Crystals of four elements and their effective hole mass and minimum direct gap

Calculations with the unnamed code at the PBEsol level have now been completed for 15 crystals of four elements, and the table gives their effective hole mass and minimum direct gap. Mean atomic masses were taken from the formulas, not from the calculations.

| crystal | structure | hole mass (mₑ) | minimum direct gap (eV) | mean atomic mass (u) |
|---|---|---|---|---|
| RbKAs2F12 | P-1 | 5.352 | 5.34 | 31 |
| Li2BeSnS4 | I-4 | 0.639 | 2.49 | 34 |
| ZrSiGe2O6 | Pmm2 | 0.585 | 2.25 | 36 |
| Y2ScBN4 | Cm | 1.694 | 1.89 | 36 |
| MgSc2HfO6 | P-3m1 | 5.502 | 3.44 | 39 |
| ScAl2BiO6 | I-42m | 1.017 | 2.65 | 40 |
| ZrHfSi2S8 | I-4m2 | 0.964 | 1.75 | 49 |
| AlGaInP3 | Imm2 | 0.232 | 1.42 | 51 |
| AlGa2In3P6 | P31m | 0.238 | 0.96 | 58 |
| LaTaSn2O6 | Pmm2 | 0.666 | 1.25 | 65 |
| ScAlInAs3 | Imm2 | 0.613 | 1.13 | 69 |
| AlGa4InAs6 | R3 | 0.081 | 0.31 | 73 |
| AlGa4InAs6 | Cm | 0.081 | 0.46 | 73 |
| AlGaSbAs | R3m | 0.111 | 0.39 | 73 |
| BeCd4Te4Se | R3m | 0.175 | 0.54 | 105 |

Taking the 7 crystals that contain aluminium separately, their mean effective hole mass is 0.339 mₑ, and that of the others 1.947 mₑ. Looking across the table, minimum direct gap and effective hole mass tend to rise together, although the trend is not strict. For ZrSiGe2O6 and LaTaSn2O6, things go the other way: ZrSiGe2O6 leads in minimum direct gap with 2.25 eV against 1.25 eV, but its effective hole mass is smaller, at 0.585 mₑ compared with 0.666 mₑ.

Some of these crystals exist only on paper, and calculations like these do not tell whether all of them can be made.